Calculated density, mean nearest-neighbour distance and formation energy of crystals that contain sulfur

Below are the density, mean nearest-neighbour distance and formation energy of 7 crystals that contain sulfur. These were computed, not measured. We used rev-vdW-DF2 as run in VASP. The mean atomic mass was not a result of the calculations. It followed from the formula.

\begin{tabular}{lrrrr}
\hline
crystal & density (g/cm³) & mean atomic mass (u) & mean nearest-neighbour distance (Å) & formation energy (eV/atom) \\
\hline
WSnSeS3 (P3m1) & 6.24 & 80 & 2.523 & -0.42 \\
Pb4P2Te2S5 (R-3m) & 6.63 & 100 & 2.848 & -0.34 \\
Y2ZnS4 (spinel) & 3.76 & 53 & 2.490 & -1.83 \\
Sn3Se4S2 (Cm) & 5.40 & 82 & 2.670 & -0.39 \\
TiSn2Se3S3 (Cm) & 4.82 & 69 & 2.560 & -0.66 \\
NbSn3SeS7 (P3m1) & 4.61 & 63 & 2.576 & -0.61 \\
WSeS (C2/m) & 8.42 & 98 & 2.457 & -0.76 \\
\hline
\end{tabular}

A higher formation energy generally went with a larger mean nearest-neighbour distance. This was a tendency, not a strict rule. An exception appeared with WSnSeS3. Its formation energy of −0.42 eV/atom exceeded the −0.66 eV/atom of TiSn2Se3S3. Its mean nearest-neighbour distance of 2.523 Å was nonetheless smaller than that of TiSn2Se3S3, which was 2.560 Å. The 4 crystals that contain tin had a mean formation energy of −0.52 eV/atom. The others averaged −0.98 eV/atom.